# Data set of maximum shift of a host atom, defect formation energy and density of states near the Fermi level for point defects in crystals that contain vanadium

Here you will find calculated values of the maximum shift of a host atom, defect formation energy and density of states near the Fermi level for 12 point defects in crystals that contain vanadium. The calculations were done with r2SCAN in the unnamed code.

```
crystal    crystal structure                                                                                       defect  max. shift of a host atom (Å)  defect formation energy (eV)  DOS within 0.4 eV of the Fermi level (states/eV per atom)
Ta3Nb4VN8                 Cm                                                   Nb vacancy (site 2 of 4), cell of 31 atoms                           0.14                          4.02                                                      0.207
ZrVC2                 P4/mmm  C vacancy (next to 2 V and 4 Zr), +1.5% biaxial strain in the (001) plane, cell of 31 atoms                           0.20                          0.51                                                      0.425
TiV3Al2C2               P3m1                                             Al-on-V antisite (site 1 of 3), cell of 32 atoms                           0.05                          1.67                                                      0.471
V2AlC               P6_3/mmc                                                           Al-on-V antisite, cell of 32 atoms                           0.04                          1.51                                                      0.498
Ti2TaVSi4               Pmm2                                   Si-on-Ti antisite (next to 8 Si and 4 V), cell of 32 atoms                           0.17                          2.46                                                      0.521
V3Al2WC2                P3m1                                    W-on-Al antisite (next to 6 Al and 6 V), cell of 32 atoms                           0.03                          1.49                                                      0.554
TiVSi2                  Pmmm                                                           Ti-on-V antisite, cell of 32 atoms                           0.06                         -0.38                                                      0.618
VNi3                  I4/mmm                                                             H interstitial, cell of 37 atoms                           0.07                          0.16                                                      0.720
VIr3                  I4/mmm                                             V-on-Ir antisite (site 1 of 2), cell of 32 atoms                           0.08                          1.44                                                      0.737
VNi2                    Immm                                                           V-on-Ni antisite, cell of 27 atoms                           0.16                          1.65                                                      0.892
V15Ru                  Pm-3m                                                    V vacancy (site 2 of 4), cell of 31 atoms                           0.10                          2.23                                                      1.341
ZrV2             cubic Laves                                                           V-on-Zr antisite, cell of 24 atoms                           0.11                          0.57                                                      1.839
```

The maximum shift of a host atom ranges from 0.03 Å for the W-on-Al antisite in V3Al2WC2 to 0.20 Å for the C vacancy in ZrVC2. Knowing the defect formation energy of a crystal in this set does not tell you much about its maximum shift of a host atom. The Al-on-V antisite in TiV3Al2C2 and the V-on-Ni antisite in VNi2 have nearly the same defect formation energy (1.67 eV and 1.65 eV), but clearly different values of the maximum shift of a host atom: 0.05 Å and 0.16 Å. For the 3 crystals in the table that contain aluminium, the maximum shift of a host atom averages 0.04 Å, while the remaining crystals average 0.12 Å.